Mean nearest-neighbour distance and minimum direct gap of crystals that contain tin

This table covers 16 crystals that contain tin. For each crystal it gives the mean nearest-neighbour distance and minimum direct gap. The values come from calculations with r2SCAN in VASP 6.6.1.

| crystal | structure | mean nearest-neighbour distance (Å) | minimum direct gap (eV) |
|---|---|---|---|
| SnSiO4 | P-6m2 | 1.6823 | 3.555 |
| SnSe2O6 | Pa-3 | 1.7506 | 3.801 |
| SiGe2SnO8 | P-1 | 1.8410 | 2.636 |
| WSnO4 | P2_13 | 1.8513 | 3.865 |
| SiGe2SnO8 | Pmmm | 1.8630 | 2.394 |
| Ti2SiSnO8 | Pmmm | 1.9022 | 1.731 |
| TiSnF6 | Fm-3m | 1.9430 | 2.735 |
| MgSn2O5 | Cmcm | 2.0145 | 2.735 |
| Mg2SnO4 | Imma | 2.0172 | 3.438 |
| ZnCdSnO4 | Pmma | 2.0348 | 1.151 |
| MgSn2O3 | Cmm2 | 2.0606 | 1.817 |
| ZrSnPb2S6 | Cm | 2.4802 | 1.915 |
| Zn2SnTe2Se | Cm | 2.6256 | 0.959 |
| TaIrSn | half-Heusler | 2.6839 | 1.873 |
| CdSnSe2 | P-4m2 | 2.7374 | 0.917 |
| ZrPdSn | half-Heusler | 2.7546 | 1.282 |

Compare the minimum direct gap with the mean nearest-neighbour distance. Where the minimum direct gap is larger, the mean nearest-neighbour distance tends to be smaller. An exception is Mg2SnO4. Its minimum direct gap of 3.438 eV is larger than the 2.394 eV of SiGe2SnO8 (Pmmm). Its mean nearest-neighbour distance of 2.0172 Å is larger than the 1.8630 Å of SiGe2SnO8 (Pmmm).

TaIrSn and ZnCdSnO4 are another exception. TaIrSn has the larger minimum direct gap, with 1.873 eV against 1.151 eV. Yet its mean nearest-neighbour distance of 2.6839 Å is larger than that of ZnCdSnO4, which is 2.0348 Å. The largest mean nearest-neighbour distance in the table belongs to ZrPdSn, at 2.7546 Å. The smallest belongs to SnSiO4, at 1.6823 Å.